Below are calculated values of density of states near the Fermi level and work function for 12 films that contain hafnium. All calculations used PW91 in SIESTA 5.4.2. Structural relaxation was done separately, with PBEsol, prior to these calculations.

| crystal | crystal structure | film | DOS within 0.2 eV of the Fermi level (states/eV per atom) | work function (eV) |
|---|---|---|---|---|
| HfCo2Si2(100) | I4/mmm | 3.7 Å | 0.872 | 4.479 |
| Sr2HfRuO6(100) | I4/m | 11.2 Å | 0.209 | 4.045 |
| HfTi2(11-20) | P-6m2 | 11.6 Å | 1.431 | 3.783 |
| ZrHfSi2(100) | Pmn2_1 | 7.5 Å | 0.441 | 3.363 |
| HfTaO4(101) | P4/mmm | 8.6 Å | 0.692 | 3.241 |
| HfN(10-10) | NiAs type | 8.1 Å | 0.332 | 3.135 |
| HfWC(11-20) | P3m1 | 4.6 Å | 0.572 | 3.117 |
| HfTiSi2(110) | Pmc2_1 | 9.0 Å | 0.722 | 3.115 |
| ZrHfC2(11-20) | P-6m2 | 10.0 Å | 0.396 | 2.901 |
| HfMoN2(11-20) | P-6m2 | 3.6 Å | 0.598 | 2.892 |
| ZrHfNbN3(110) | I4mm | 8.9 Å | 0.348 | 2.329 |
| ZrHf2Ti2N5(110) | I4/mmm | 8.8 Å | 0.441 | 2.007 |

The extremes of density of states near the Fermi level are 1.431 states/eV per atom for HfTi2(11-20) and 0.209 states/eV per atom for Sr2HfRuO6(100). No clear relation between the work function and the density of states near the Fermi level is apparent in these data. Mean density of states near the Fermi level: 0.865 states/eV per atom for the 3 crystals that contain titanium, 0.496 states/eV per atom for the rest.